**Crystals of three elements compared by effective electron mass and minimum direct gap**

Calculations with PBEsol+U in Quantum ESPRESSO gave the effective electron mass and minimum direct gap of the 9 crystals of three elements in this table. Before these calculations, the crystal structures were relaxed with PBE.

| crystal | structure | electron mass (mₑ) | minimum direct gap (eV) |
|---|---|---|---|
| ZrHf3O8 | P-43m | 1.0 | 4.4 |
| SiCO4 | Cmmm | 0.5 | 2.0 |
| MgZnO2 | P3m1 | 0.3 | 1.8 |
| MgZnSe2 | P3m1 | 0.1 | 1.5 |
| FeTeS | Pmn2_1 | 0.9 | 0.6 |
| ZnSnO2 | P3m1 | 0.6 | 0.9 |
| SiGeO4 | I4_1md | 0.3 | 2.7 |
| HfSiO4 | I4_1md | 0.5 | 3.2 |
| TiSiO4 | Cmmm | 0.9 | 1.4 |

ZrHf3O8 has the largest effective electron mass in the table, 1.0 mₑ. MgZnSe2 has the smallest effective electron mass, 0.1 mₑ. The minimum direct gap gives no clear guide to the effective electron mass here. The mean effective electron mass is 0.3 mₑ among the 3 crystals that contain zinc and 0.7 mₑ among the rest.